How crystals that contain fluorine compare in effective electron mass and minimum direct gap

Calculations with mBJ in VASP 6.6.1 supply the effective electron mass and minimum direct gap of 9 crystals that contain fluorine, which the following table sets side by side. We take the structures as relaxed with r2SCAN and do not relax them again. Unlike the other columns, the mean atomic mass needs no calculation beyond the formula itself.

```
crystal,structure,electron mass (mₑ),mean atomic mass (u),minimum direct gap (eV)
GaInH6N2F6,Cm,0.70,21,7.847
CaMgNF,I-4m2,0.41,24,2.822
CsLiZnF4,P4/mmm,0.66,40,7.792
Cs2NaAlF6,Fm-3m,0.77,43,10.342
K2SnPbF6,P4/mmm,0.60,52,3.179
Rb2SnPbF6,P4/mmm,0.55,61,3.106
ZnTlF3,cubic perovskite,0.54,65,5.401
CsBiF4,R-3m,1.28,70,5.862
Cs2SnPbF6,P4/mmm,0.47,71,2.865
```

Between CaMgNF, at 2.822 eV, and Cs2NaAlF6, at 10.342 eV, lie the minimum direct gaps of all the other crystals. Crystals with a larger minimum direct gap mostly have a larger effective electron mass as well. Compare GaInH6N2F6 with CsBiF4. The minimum direct gap is larger for GaInH6N2F6, 7.847 eV against 5.862 eV, and still the effective electron mass of GaInH6N2F6 is smaller: 0.70 mₑ against 1.28 mₑ. Among the crystals, 3 contain lead. Their mean minimum direct gap is 3.050 eV, against 6.678 eV for all the others.